In this table you will find 11 crystals that contain sulfur. I computed their band gaps with AM05, running SIESTA 5.4.2. These values rest on structures that had already been relaxed, using PBE rather than the present method. Unlike the other values, the mean atomic mass follows from the chemical formula and not from the calculations. Measured band gaps are usually larger than those calculated with AM05.

```
crystal      structure  band gap (eV)  mean atomic mass (u)
Sr2ZnS3           Pnma          2.426                 56.13
Mg5TeSe3S         Imm2          1.834                 51.81
Li6La2SeC2S         Cm          1.674                 37.88
Ga2S3               Cc          1.608                 47.13
NaNbS2        P6_3/mmc          0.607                 45.00
Pb5SeS4           Immm          0.499                124.32
HgPbSeS           Pmm2          0.000                129.71
Hf2S          P6_3/mmc          0.000                129.68
Ge6SeS5           C2/m          0.000                 56.25
Sn6SeS5           C2/m          0.000                 79.29
Nb4CS2N          P-3m1          0.000                 57.72
```

With 56.13 u and 56.25 u, Sr2ZnS3 and Ge6SeS5 are almost equal in mean atomic mass. Their band gap, however, is 2.426 eV and 0.000 eV. If I compare two crystals from the table, the one with the higher mean atomic mass more often than not has the smaller band gap. Compare Sr2ZnS3 and NaNbS2. The mean atomic mass is 56.13 u for Sr2ZnS3 and 45.00 u for NaNbS2, the band gap 2.426 eV and 0.607 eV. Here the crystal with the higher mean atomic mass has the larger band gap, contrary to the trend.